Computed minimum direct gaps of crystals of three elements

Here we have 19 crystals of three elements. Their minimum direct gaps were computed with PBE0@PBE, using GPAW 26.7.0. The structures used here had already been relaxed with PBE. The formula alone gives the mean atomic mass, so that column does not depend on the calculations.

| crystal | minimum direct gap (eV) | mean atomic mass (u) |
|---|---|---|
| Cd2TeSe (P3m1) | 1.577 | 108 |
| Al2InSb3 (P3m1) | 1.733 | 89 |
| ZnHg2Te3 (C2) | 1.956 | 142 |
| LaIn2N3 (P-3m1) | 2.150 | 68 |
| Ge2SnN4 (R3m) | 2.502 | 46 |
| AgReS4 (Fd-3m) | 2.701 | 70 |
| Na3PSe4 (P-42_1c) | 2.745 | 52 |
| GaAlP2 (R3m) | 3.200 | 40 |
| MgZnSe2 (P3m1) | 3.200 | 62 |
| Ge3SnO8 (Cmmm) | 3.310 | 39 |
| Ta2Pb4O9 (P-3m1) | 4.422 | 89 |
| LaNbO4 (P-4m2) | 4.691 | 49 |
| LuGa3O6 (R3) | 5.250 | 48 |
| CsTlCl2 (P-3m1) | 5.375 | 102 |
| AgBF4 (Cmcm) | 6.248 | 32 |
| ZrGeO4 (I4_1/a) | 6.595 | 38 |
| AlAsO4 (I-4) | 6.980 | 28 |
| ZrSiO4 (I4_1/amd) | 7.797 | 31 |
| AlH3O3 (P2_12_12_1) | 8.382 | 11 |

- At one end of the minimum direct gap range we find AlH3O3 with 8.382 eV, and at the other end Cd2TeSe with 1.577 eV.
- For most of these crystals, a larger minimum direct gap goes along with a lower mean atomic mass.
- Look at CsTlCl2 and Ge2SnN4 to see that the rule is not strict: CsTlCl2 has a larger minimum direct gap (5.375 eV against 2.502 eV), but a higher mean atomic mass (102 u against 46 u).
- Averaged over the 8 crystals that contain oxygen, the minimum direct gap is 5.928 eV, compared with 3.035 eV for the rest.